**Calculated minimum optical phonon frequency, density, maximum zone-centre phonon frequency without LO shift and volume per atom for crystals of space group R-3m**

This table holds calculated minimum optical phonon frequency, density, maximum zone-centre phonon frequency without LO shift and volume per atom for 10 crystals of space group R-3m. The method is PBE+D4, and the program is CP2K 2026.2.

| crystal | min. optical phonon at Γ (cm⁻¹) | density (g/cm³) | max. phonon at Γ, no LO shift (cm⁻¹) | volume per atom (Å³) |
|---|---|---|---|---|
| As | 165.09 | 5.957 | 238 | 20.89 |
| CdCl2 | 125.82 | 4.002 | 221 | 25.36 |
| InCuO2 | 120.23 | 6.199 | 645 | 14.09 |
| Li4SeS | 112.82 | 2.336 | 424 | 16.44 |
| KBiS2 | 77.76 | 4.818 | 253 | 26.90 |
| InAgO2 | 74.27 | 6.992 | 590 | 15.12 |
| Sb2TeSe2 | 60.32 | 6.251 | 193 | 28.11 |
| As2Te2Se | 58.03 | 6.222 | 221 | 25.83 |
| Sb2Te2Se | 51.40 | 6.360 | 181 | 30.17 |
| KBiO2 | 41.21 | 6.583 | 395 | 17.66 |

Crystals with a higher density mostly have a lower minimum optical phonon frequency. Compare As and Li4SeS. The density of As is higher, 5.957 g/cm³ against 2.336 g/cm³, but its minimum optical phonon frequency is higher: 165.09 cm⁻¹ against 112.82 cm⁻¹. The same thing happens with InCuO2 and KBiS2. The density of InCuO2 is higher (6.199 g/cm³ against 4.818 g/cm³), but its minimum optical phonon frequency, 120.23 cm⁻¹, is higher than that of KBiS2, which is 77.76 cm⁻¹. The density ranges from 2.336 g/cm³ for Li4SeS up to 6.992 g/cm³ for InAgO2. Same density within a small margin, 6.199 g/cm³ for InCuO2 and 6.222 g/cm³ for As2Te2Se, but a clear gap in minimum optical phonon frequency: 120.23 cm⁻¹ and 58.03 cm⁻¹.